### Crystals that contain carbon: formation energy, maximum zone-centre phonon frequency without LO shift and mean nearest-neighbour distance

For 17 crystals that contain carbon I calculated formation energy, maximum zone-centre phonon frequency without LO shift and mean nearest-neighbour distance with PET-MAD-S 1.6. The runs were done in UPET, and the results are in the table. The mean atomic mass is not a calculated result. It follows directly from the formula.

| crystal | mean atomic mass (u) | formation energy (eV/atom) | max. phonon at Γ, no LO shift (cm⁻¹) | mean nearest-neighbour distance (Å) |
|---|---|---|---|---|
| GeSn6C9 (R3m) | 55.8 | 1.035 | 1205 | 1.8607 |
| BePbTeC (I2_12_12_1) | 89.0 | 0.558 | 1053 | 2.1278 |
| NbVC (I-4m2) | 52.0 | -0.430 | 785 | 2.0358 |
| V4C3 (Cmmm) | 34.3 | -0.656 | 763 | 2.0134 |
| V6CN2 (P312) | 38.4 | -0.955 | 691 | 1.9872 |
| Ti3Mo3C2N4 (P-3m1) | 42.6 | -0.737 | 684 | 2.1717 |
| ZrHfMo2C4 (C2/m) | 63.7 | -0.545 | 669 | 2.1935 |
| NbV2Mo2C5 (I4/mmm) | 44.7 | -0.305 | 654 | 2.0914 |
| TaNbVC3 (Imm2) | 60.1 | -0.656 | 630 | 2.1587 |
| HfWSiC (R3m) | 100.6 | -0.385 | 626 | 2.2890 |
| TaNbWC3 (I4mm) | 82.3 | -0.400 | 617 | 2.1834 |
| Nb3CN2 (P-3m1) | 53.1 | -1.001 | 598 | 2.2047 |
| NbC (zinc blende) | 52.5 | -0.136 | 597 | 2.0932 |
| Ta2Nb3C5 (P-6m2) | 70.1 | -0.329 | 581 | 2.2685 |
| In2CS (P3m1) | 68.4 | 0.087 | 550 | 2.2754 |
| Y6ZnGaC2 (Fm-3m) | 69.3 | -0.514 | 519 | 2.6318 |
| GePb2C (R3m) | 124.8 | 0.972 | 453 | 2.4271 |

Crystals with a larger mean nearest-neighbour distance tend to have a lower maximum zone-centre phonon frequency without LO shift, though not without exceptions. Compare ZrHfMo2C4 with NbC: mean nearest-neighbour distance 2.1935 Å against 2.0932 Å, so ZrHfMo2C4 has the larger mean nearest-neighbour distance. Its maximum zone-centre phonon frequency without LO shift, 669 cm⁻¹, is still higher than the 597 cm⁻¹ of NbC. A further exception is BePbTeC against V6CN2. BePbTeC has 2.1278 Å for mean nearest-neighbour distance and V6CN2 has 1.9872 Å, so BePbTeC has the larger mean nearest-neighbour distance, while the maximum zone-centre phonon frequency without LO shift of BePbTeC (1053 cm⁻¹) is higher than that of V6CN2 (691 cm⁻¹).